Here we look at 12 point defects in crystals that contain bromine. Their gap between filled and empty levels and maximum atomic spin moment were calculated with PBEsol, using GPAW, and are collected in the table.

| crystal | crystal structure | defect | gap between filled and empty levels (eV) | max. spin moment of an atom (μB) |
|---|---|---|---|---|
| Na4BrCl3 | Pm-3m | Te-doped, cell of 32 atoms | 0.000 | 0.33 |
| SrLi4Se2Br2 | P4/mmm | Sb-doped, cell of 36 atoms | 0.298 | 0.27 |
| Ba2CuBrO2 | R-3m | Ba vacancy, cell of 23 atoms | 0.107 | 0.26 |
| Rb2IBr | P4/mmm | H interstitial, cell of 33 atoms | 1.697 | 0.21 |
| NaBr | rock salt | Pb-doped, cell of 32 atoms | 0.000 | 0.17 |
| MgSn2Br6 | P-31m | Br vacancy, cell of 26 atoms | 0.092 | 0.13 |
| RbBr | rock salt | Rb vacancy, cell of 31 atoms | 0.000 | 0.07 |
| Sr2H2BrCl | P4mm | H vacancy, cell of 23 atoms | 0.717 | 0.04 |
| CaBr2 | P4_2/mnm | Br vacancy, cell of 23 atoms | 0.494 | 0.03 |
| Ba2BrClF2 | P4mm | F vacancy, cell of 23 atoms | 0.469 | 0.03 |
| CsRbSnBr6 | F-43m | Rb vacancy, cell of 35 atoms | 0.000 | 0.03 |
| RbKIBr | P4/mmm | I vacancy, cell of 31 atoms | 0.157 | 0.01 |

In this set, no crystal has a maximum atomic spin moment above that of Te-doped Na4BrCl3 (0.33 μB), and none has one below that of the I vacancy in RbKIBr (0.01 μB). The gap between filled and empty levels does not follow the maximum atomic spin moment in any clear way for these crystals.